We calculated electron affinity, ionisation energy and band gap for 10 sheets that contain bismuth. All values come from HSE06@PBE calculations carried out in GPAW. The calculations start from structures that had previously been relaxed with r2SCAN+D3(BJ).

```
crystal,form,electron affinity (eV),ionisation energy (eV),band gap (eV)
LuBiS2O,2 layers,4.1,4.992,0.9
Bi2S3,"parallel, S over a deeper S",5.1,6.538,1.4
BiSb3Se6,single layer,4.7,5.778,1.1
BiSb3Te2Se4,single layer,4.5,5.841,1.4
Bi2TeSe2,"turned 180°, Se over Se",4.6,6.030,1.5
BiSbI6,2 layers,3.8,6.530,2.8
Bi2Te2S,"turned 180°, Te over Te",4.3,5.543,1.2
Bi2Sb2Te5Se,3 layers,4.4,5.029,0.6
Bi2Te3,2 layers,4.3,5.259,1.0
BiSbTeSe2,3 layers,4.5,5.595,1.1
```

The band gap ranges from 0.6 eV for Bi2Sb2Te5Se to 2.8 eV for BiSbI6. On the whole, band gap and ionisation energy rise together in this table: where the band gap is larger, the ionisation energy is mostly higher too. The comparison of Bi2TeSe2 with Bi2S3 runs against the tendency: the band gap of Bi2TeSe2 is larger (1.5 eV against 1.4 eV), whereas its ionisation energy is lower (6.030 eV against 6.538 eV).